Listed: 13 point defects in crystals that contain yttrium, with their maximum atomic spin moment and maximum gap near the Fermi level from PBE calculations in CP2K. All structures were first relaxed with PBEsol.

```
crystal,crystal structure,defect,max. spin moment of an atom (μB),max. gap near the Fermi level (eV)
YAlO3,R-3c,25% Cd,0.14,4.32
LaYTa2O8,P2,"W-doped, cell of 24 atoms",0.86,3.00
La2YScO6,Amm2,"Sc interstitial, cell of 31 atoms",0.50,2.81
YScSi2O7,C2,14.3% N,0.90,2.62
La5YO9,Cm,"P-doped, cell of 30 atoms",0.72,2.32
Y2TaNbO8,C2,"Nb interstitial, cell of 25 atoms",0.51,2.19
LaYNb2O8,C2,"Re-doped, cell of 24 atoms",1.54,2.09
YAlGaInO6,R3,"Sn-doped, cell of 40 atoms",0.56,1.98
YNbO4,P2_1,"Nb vacancy, cell of 23 atoms",0.53,1.91
Y2TeO6,R-3,"H interstitial, cell of 37 atoms",0.54,1.77
YTaO4,P2/c,"As-doped, cell of 24 atoms",0.59,1.15
Y2ScAlN4,P-42m,"Sc vacancy, cell of 31 atoms",0.58,0.92
RbYSO,Pmm2,"P-doped, cell of 32 atoms",0.77,0.69
```

In this table, maximum gap near the Fermi level and maximum atomic spin moment show no clear relation. Range of the maximum gap near the Fermi level: from 0.69 eV for P-doped RbYSO to 4.32 eV for YAlO3 with 25% Cd.